The density and band gap shown here were calculated for 13 crystals that contain potassium with SIESTA at the PBE level.

<table>
<tr><th>crystal</th><th>density (g/cm³)</th><th>band gap (eV)</th></tr>
<tr><td>KNbO3 (R-3)</td><td>3.8</td><td>3.83</td></tr>
<tr><td>KLaZr2O6 (P4/mmm)</td><td>5.3</td><td>2.95</td></tr>
<tr><td>KLiSe (P4/nmm)</td><td>2.8</td><td>2.56</td></tr>
<tr><td>K2PtF6 (P-3m1)</td><td>4.5</td><td>2.40</td></tr>
<tr><td>K2SnCl6 (Fm-3m)</td><td>2.7</td><td>2.03</td></tr>
<tr><td>RbKTa2O6 (Amm2)</td><td>7.3</td><td>1.99</td></tr>
<tr><td>KSrHfBiO6 (F-43m)</td><td>6.8</td><td>0.74</td></tr>
<tr><td>KNbSe2 (P6_3/mmc)</td><td>5.1</td><td>0.71</td></tr>
<tr><td>KYSn2O6 (P4/mmm)</td><td>5.5</td><td>0.66</td></tr>
<tr><td>K4ZnBiAs (R3m)</td><td>2.9</td><td>0.51</td></tr>
<tr><td>Rb2KVF6 (Fm-3m)</td><td>3.5</td><td>0.00</td></tr>
<tr><td>K2AlAuI6 (P4/mmm)</td><td>4.5</td><td>0.00</td></tr>
<tr><td>K3Bi2 (C2/c)</td><td>4.2</td><td>0.00</td></tr>
</table>

Crystals that contain bismuth, 3 in number, average 0.42 eV in band gap, compared with 1.71 eV for the rest. Compared crystal by crystal, density and band gap follow no recognizable pattern.